### Point defects in crystals that contain oxygen: change in volume per atom, gap between filled and empty levels and maximum atomic spin moment

Calculated with r2SCAN+D3(BJ) in the unnamed code, the change in volume per atom, gap between filled and empty levels and maximum atomic spin moment of 7 point defects in crystals that contain oxygen are summarized in the following table.

```
crystal  crystal structure                      defect  change in volume (%)  gap between filled and empty levels (eV)  max. spin moment of an atom (μB)
MgO              rock salt  Pd-doped, cell of 54 atoms                   1.2                                      1.79                             1.306
HfSiO4            I4_1/amd  Ru-doped, cell of 48 atoms                   2.0                                      0.38                             1.055
V2O5                  Pmmn  Zr-doped, cell of 28 atoms                   1.0                                      1.41                             0.818
Ba2ZrO4             I4/mmm  Cs-doped, cell of 35 atoms                   1.0                                      0.00                             0.209
AlGaO3                 R-3                      25% Zn                   2.4                                      0.00                             0.146
KNbO3                 Amm2  Ge-doped, cell of 40 atoms                  -2.6                                      0.00                             0.144
LuVO4               I4_1/a  Ge-doped, cell of 24 atoms                   0.0                                      0.00                             0.126
```

There is a clear tendency for the maximum atomic spin moment to be larger in crystals whose gap between filled and empty levels is larger. One departure from this trend involves Zr-doped V2O5 and Ru-doped HfSiO4: although the gap between filled and empty levels of Zr-doped V2O5 is larger (1.41 eV versus 0.38 eV), its maximum atomic spin moment, 0.818 μB, is smaller than that of Ru-doped HfSiO4, 1.055 μB. Of all entries, Pd-doped MgO has the largest maximum atomic spin moment (1.306 μB) and Ge-doped LuVO4 the smallest (0.126 μB).